We report the mean nearest-neighbour distance and lattice parameter c of 6 crystals of space group P3m1 that contain fluorine, calculated at the PBE level with SIESTA. The mean atomic mass requires no calculation, as it is fixed by the chemical formula.

| crystal | mean nearest-neighbour distance (Å) | mean atomic mass (u) | c (Å) |
|---|---|---|---|
| MgZnNF | 1.98 | 30.7 | 5.3522 |
| MgCdNF | 2.09 | 42.4 | 5.8443 |
| Ni2PF | 2.01 | 41.8 | 6.9470 |
| MgCuNF | 1.90 | 30.2 | 5.7318 |
| MgHgNF | 2.05 | 64.5 | 6.0617 |
| CsKHfF6 | 2.23 | 51.6 | 4.9451 |

- Values of the lattice parameter c range from 4.9451 Å for CsKHfF6 to 6.9470 Å for Ni2PF.
- No clear relationship between the mean nearest-neighbour distance and the lattice parameter c emerges from this table.
- Along the series MgZnNF 5.3522 Å, MgCdNF 5.8443 Å, MgHgNF 6.0617 Å, in which a single element is replaced by the one below it in its group, the lattice parameter c increases at every step.

It should be borne in mind that such calculations cannot show whether every crystal considered here can be made, and some are purely hypothetical.